# Results for crystals that contain zinc: minimum direct gap and elastic constant C44

The table below lists minimum direct gap and elastic constant C44 for 11 crystals that contain zinc, all calculated with WC in SIESTA.

| crystal | structure | minimum direct gap (eV) | C44 (GPa) |
|---|---|---|---|
| ZnCu2SiS4 | I-4 | 1.80 | 47 |
| ZnSe | P4_2/mnm | 1.44 | 18 |
| ZnCd3S4 | P-43m | 1.35 | 29 |
| TiZn2PbO6 | R3 | 1.27 | 58 |
| ZnCd3Se4 | P-43m | 0.72 | 25 |
| Zn2TeSe | R3m | 0.54 | 20 |
| ZnCd3Te4 | P-43m | 0.80 | 18 |
| Zn3TeS2 | I-4m2 | 1.19 | 33 |
| ZnSiAs2 | I-42d | 1.10 | 58 |
| ZnO | P4_2/mnm | 0.94 | 38 |
| ZnS | P4_2/mnm | 2.40 | 26 |

The minimum direct gap and the elastic constant C44 appear to vary independently across this table.